Below, 8 crystals that contain tin are compared by their volume per atom and density of states near the Fermi level, each calculated with PBEsol as implemented in Quantum ESPRESSO.

```
crystal       structure  volume per atom (Å³)  DOS within 0.2 eV of the Fermi level (states/eV per atom)
TaSn        zinc blende                  30.3                                                       1.12
GeSn4C             P3m1                  26.0                                                       0.26
CaCdSn            P-62m                  25.4                                                       0.14
CaHfAg2Sn4       P4/mmm                  21.9                                                       0.42
Si2Ge2SnC          Imm2                  19.0                                                       0.24
Li4Au2SiSn          R3m                  15.1                                                       0.25
Al2SnC2           P-3m1                  13.7                                                       0.23
V2CdSnO6             R3                  12.1                                                       0.62
```

For these crystals, the volume per atom and the density of states near the Fermi level appear to vary independently of each other. At one end of the range sits TaSn, with a volume per atom of 30.3 Å³. At the other end is V2CdSnO6, with 12.1 Å³.